This table covers 6 crystals of space group P2. Their refractive index at 589 nm, extinction coefficient at 193 nm and refractive index at 193 nm were calculated in VASP 6.6.1 at the r2SCAN (shifted to the HSE06 gap) level.

```
crystal,refractive index at 589 nm,extinction coefficient at 193 nm,refractive index at 193 nm
Y2TaNbO8,2.1,0.652,2.9
TaNbAl2O8,2.1,0.894,2.8
Sc2TaNbO8,2.2,0.976,3.0
TaNbIn2O8,2.1,1.038,2.8
Ca2AgAu3Si2S8,2.5,1.437,2.4
Ca2Ag3AuSi2S8,2.6,1.591,2.4
```

Across the table, extinction coefficient at 193 nm and refractive index at 193 nm mostly move in opposite directions, a higher extinction coefficient at 193 nm usually meaning a lower refractive index at 193 nm. Sc2TaNbO8 runs against this trend: its extinction coefficient at 193 nm is higher than that of Y2TaNbO8 (0.976 against 0.652), yet its refractive index at 193 nm, at 3.0, is higher than the 2.9 of Y2TaNbO8.

Calculations of this kind do not show whether all of these crystals can be made, and some exist only on paper.